The table that follows reports the effective electron mass and minimum direct gap of 17 crystals of space group P3m1, each calculated with r2SCAN in VASP. The calculations start from structures that had already been relaxed with PBEsol.

| crystal | electron mass (mₑ) | minimum direct gap (eV) |
|---|---|---|
| YScO3 | 0.961 | 4.57 |
| HfSiGe2O8 | 0.537 | 3.98 |
| SiGe2SnO8 | 0.420 | 3.47 |
| Mg2ZnCdS4 | 0.231 | 2.54 |
| ScGaInN3 | 0.416 | 2.29 |
| Al5InN6 | 0.418 | 1.87 |
| Mg2ZnCdSe4 | 0.163 | 1.85 |
| Zn3Cd3SeS5 | 0.163 | 1.77 |
| Mg2ZnCdTe4 | 0.160 | 1.70 |
| CdPbTeS | 0.395 | 1.44 |
| CdSnTeS | 0.411 | 1.26 |
| YInN2 | 0.141 | 1.13 |
| InBN2 | 0.204 | 1.12 |
| B2PN | 0.403 | 1.08 |
| InB2N3 | 0.336 | 0.71 |
| In3BN4 | 0.076 | 0.44 |
| Cd2HgSeS2 | 0.067 | 0.43 |

The effective electron mass ranges from 0.067 mₑ for Cd2HgSeS2 up to 0.961 mₑ for YScO3. Crystals with a larger effective electron mass tend to have a larger minimum direct gap as well. Compare B2PN with Mg2ZnCdSe4. The effective electron mass is larger for B2PN (0.403 mₑ against 0.163 mₑ), but the minimum direct gap of B2PN is smaller (1.08 eV against 1.85 eV). InB2N3 and Mg2ZnCdTe4 likewise do not follow the pattern: with an effective electron mass of 0.336 mₑ, InB2N3 lies above Mg2ZnCdTe4 at 0.160 mₑ, but the minimum direct gap of InB2N3, 0.71 eV, is smaller than the 1.70 eV found for Mg2ZnCdTe4.